Calculated maximum gap near the Fermi level and substitution energy for point defects in crystals that contain sulfur

The table lists the maximum gap near the Fermi level and substitution energy of 15 point defects in crystals that contain sulfur. We calculate all values with r2SCAN+rVV10 in the unnamed plane-wave code.

```
crystal    crystal structure                      defect  max. gap near the Fermi level (eV)  substitution energy (eV)
GaCuS2                 I-42d  Hg-doped, cell of 32 atoms                                0.93                       2.4
CuIrGeS4                Imma  Al-doped, cell of 28 atoms                                0.79                      -1.5
AlAgHg2S4              I-42m  In-doped, cell of 32 atoms                                0.85                      -0.3
WMo3Te5S3                 Cm  Cl-doped, cell of 24 atoms                                0.34                       1.0
HfS2               CdI2 type  Re-doped, cell of 27 atoms                                0.86                       4.9
WS2                 P6_3/mmc  Se-doped, cell of 24 atoms                                1.11                       0.6
MoSeS                  P-6m2  Cl-doped, cell of 24 atoms                                0.77                       0.5
Sb2S3                   Pnma  Pt-doped, cell of 40 atoms                                1.12                       1.1
GaS                 P6_3/mmc  Al-doped, cell of 32 atoms                                1.85                      -0.5
GeS2                P4_2/nmc  Te-doped, cell of 24 atoms                                0.62                       1.0
CdAg2SiS4             Pmn2_1  Ge-doped, cell of 32 atoms                                1.39                       1.1
WMo3Se3S5                 Cm  Re-doped, cell of 24 atoms                                0.58                       1.9
Cu2ZnSnS4                I-4  Ge-doped, cell of 32 atoms                                0.25                       2.6
GeSnSeS                   Pm  In-doped, cell of 32 atoms                                0.51                      -0.3
Mo3TeSeS4                 Cm   I-doped, cell of 45 atoms                                0.90                       2.3
```

The maximum gap near the Fermi level ranges from 0.25 eV for Ge-doped Cu2ZnSnS4 up to 1.85 eV for Al-doped GaS. For this set of crystals, knowing the maximum gap near the Fermi level tells us little about the substitution energy.